**Films that contain aluminium: ionisation energy, mean nearest-neighbour distance and band gap**

We calculated ionisation energy, mean nearest-neighbour distance and band gap for 16 films that contain aluminium with r2SCAN, using the unnamed plane-wave code. The table gives the results.

\begin{tabular}{lrrrrr}
\hline
crystal & crystal structure & film & ionisation energy (eV) & mean nearest-neighbour distance (Å) & band gap (eV) \\
\hline
Al2CS(11-20) & R3m & 13.8 Å & 4.79 & 2.01 & 1.15 \\
Al2SbP(11-20) & P3m1 & 18.4 Å & 4.84 & 2.43 & 1.01 \\
AlGaIn3Sb5(11-20) & R3m & 6.8 Å & 4.89 & 2.74 & 0.41 \\
AlGaIn2Sb4(010) & Cm & 4.5 Å & 5.10 & 2.66 & 1.38 \\
AlIn2SbP2(100) & Imm2 & 10.5 Å & 5.13 & 2.50 & 1.03 \\
AlGa2SbAs2(11-20) & P3m1 & 8.2 Å & 5.14 & 2.47 & 1.16 \\
Al4Sb3As(11-20) & R3m & 6.4 Å & 5.27 & 2.58 & 0.38 \\
AlInSbAs(11-20) & P3m1 & 8.6 Å & 5.31 & 2.54 & 1.50 \\
Al2GaIn2As5(11-20) & R3m & 8.3 Å & 5.37 & 2.49 & 1.48 \\
AlInP2(11-20) & P3m1 & 14.0 Å & 5.53 & 2.40 & 1.62 \\
AlGa4As5(11-20) & R3m & 4.0 Å & 5.56 & 2.39 & 1.98 \\
AlGaIn2P4(11-20) & P3m1 & 10.1 Å & 5.62 & 2.41 & 1.85 \\
Al2In2S5O(100) & C2 & 13.6 Å & 5.90 & 2.22 & 1.36 \\
GaAlP2(11-20) & P3m1 & 5.8 Å & 5.97 & 2.33 & 1.48 \\
Al5GaN6(10-10) & – & 9 Å, Al at the surface & 6.00 & 1.84 & 3.35 \\
AlGaO3(100) & C2/m & 11.9 Å & 7.43 & 1.80 & 4.09 \\
\hline
\end{tabular}

A larger band gap generally goes with a higher ionisation energy in this set. Al2CS(11-20) departs from this. Its band gap is larger than that of Al4Sb3As(11-20) (1.15 eV against 0.38 eV), yet its ionisation energy is lower (4.79 eV against 5.27 eV).

Likewise, AlInSbAs(11-20) combines a larger band gap than Al2In2S5O(100) (1.50 eV versus 1.36 eV) with a lower ionisation energy (5.31 eV versus 5.90 eV). The 7 crystals that contain antimony have a mean ionisation energy of 5.10 eV, the others one of 5.80 eV. AlGaO3(100) has the highest ionisation energy in the table, 7.43 eV. The lowest ionisation energy, 4.79 eV, belongs to Al2CS(11-20).